For 17 films that contain tellurium we have calculated the electron affinity, band gap, mean nearest-neighbour distance and surface energy with PBEsol, using VASP 6.6.1, and the results are collected in the following table.

```
crystal,crystal structure,film,electron affinity (eV),band gap (eV),mean nearest-neighbour distance (Å),surface energy (J/m²)
Zn5TeS4(100),I-4m2,7.8 Å,3.633,1.4,2.3078,0.4
ZnHg4Te5(11-20),R3m,4.5 Å,3.637,1.4,2.6934,0.2
SrGeTeO6(11-20),P312,5.1 Å,4.156,1.9,1.8847,1.0
CdTe(110),zinc blende,11.6 Å,3.954,1.3,2.7773,0.3
Pb3TeSe2(110),P2/m,11.4 Å,4.230,0.4,2.9178,0.4
CaPbTe2(11-20),R-3m,4.5 Å,2.922,2.1,2.9943,0.4
ZnHgTeSe(11-20),P3m1,6.5 Å,4.155,1.4,2.4986,0.2
Zn2TeS(11-20),R3m,6.1 Å,3.791,1.7,2.3542,0.3
SnPbTe2(11-20),R-3m,9.0 Å,3.982,0.6,2.9831,0.3
MgTe(11-20),wurtzite,9.1 Å,3.271,2.7,2.7393,0.3
ZnCdTe2(110),I-42d,4.5 Å,3.249,2.2,2.6118,0.3
TiRuTe(110),half-Heusler,10.7 Å,3.842,0.3,2.5296,1.5
Mg2Cd3Te5(11-20),R3m,9.2 Å,3.727,1.8,2.7570,0.3
Pb3TeSeS(100),I4mm,8.7 Å,3.956,0.7,2.8722,0.2
SnPbTeS(11-20),R3m,6.5 Å,4.059,0.4,2.7232,0.4
Na2Te(311),antifluorite,8.7 Å,2.542,1.3,2.9336,0.5
Sc2Ge2Te3Se2(010),Cm,11.4 Å,3.965,0.8,2.6768,0.2
```

The band gap does not appear to follow the mean nearest-neighbour distance in any clear way across this table. Of the crystals in the table, CaPbTe2(11-20) has the largest mean nearest-neighbour distance, 2.9943 Å, and SrGeTeO6(11-20) the smallest, 1.8847 Å. Although the mean nearest-neighbour distance of ZnHgTeSe(11-20), 2.4986 Å, is close to that of TiRuTe(110), 2.5296 Å, the band gap of the two is clearly different: 1.4 eV against 0.3 eV.